Calculated values, PBEsol in the unnamed plane-wave code: volume per atom and band gap for 10 crystals that contain oxygen, one row per crystal.

| crystal | volume per atom (Å³) | band gap (eV) |
|---|---|---|
| CdSnO3 (R3c) | 12.418 | 0.762 |
| MgV2O4 (spinel) | 10.376 | 0.000 |
| Sr2ScMnO5F (Pmmm) | 12.153 | 0.000 |
| Sb2O5 (P2_1/c) | 11.549 | 0.436 |
| SrTa2O6 (P-31m) | 14.264 | 4.399 |
| LiGaO2 (P4_12_12) | 11.200 | 3.278 |
| Ba2Sc3GaO8 (P3) | 17.491 | 3.257 |
| In3Ag5O4 (C2/m) | 18.425 | 0.000 |
| BaSrTi2O6 (I4mm) | 12.226 | 1.859 |
| KNbO3 (cubic perovskite) | 12.671 | 1.528 |

There is no clear trend linking the volume per atom to the band gap across these rows. For Sr2ScMnO5F and BaSrTi2O6 the volume per atom is almost the same (12.153 Å³, 12.226 Å³). The band gap is not: 0.000 eV for Sr2ScMnO5F, 1.859 eV for BaSrTi2O6. PBEsol tends to give band gaps smaller than the measured values.